Layer spacing, energy above the bulk and mean nearest-neighbour distance of sheets that contain indium

Below are layer spacing, energy above the bulk and mean nearest-neighbour distance of 9 sheets that contain indium, calculated with PET-OMat-S+D3(BJ) using UPET 0.3.1.

```
crystal	form	layer spacing (Å)	energy above the bulk (J/m²)	mean nearest-neighbour distance (Å)
InBi2SbTe3Se3	2 layers	9.717	0.4	2.868
ScInSe3	2 layers	9.560	0.5	2.592
InSbTe2Se	3 layers	9.546	0.5	2.910
In2Sb2Te3S3	2 layers	9.487	0.4	2.717
YInSe2S	3 layers	9.242	0.4	2.708
AlInS3	3 layers	8.896	0.3	2.402
Ga2In2Se3S	2 layers	8.099	0.3	2.530
GaInSeS	4 layers	7.998	0.3	2.511
TaInSe2S2	2 layers	5.822	0.4	2.520
```

- At 9.717 Å, the layer spacing of InBi2SbTe3Se3 is the largest here. The layer spacing of TaInSe2S2, 5.822 Å, is the smallest.
- The mean nearest-neighbour distance and the layer spacing tend to move together: larger mean nearest-neighbour distance, larger layer spacing.
- In2Sb2Te3S3 breaks the pattern relative to ScInSe3, with a larger mean nearest-neighbour distance (2.717 Å vs 2.592 Å) but a smaller layer spacing (9.487 Å vs 9.560 Å).
- Similar mean nearest-neighbour distance does not mean similar layer spacing: GaInSeS and TaInSe2S2 have 2.511 Å and 2.520 Å, but 7.998 Å and 5.822 Å.
- Split the table: the 6 crystals that contain sulfur average 8.257 Å in layer spacing, the others 9.608 Å.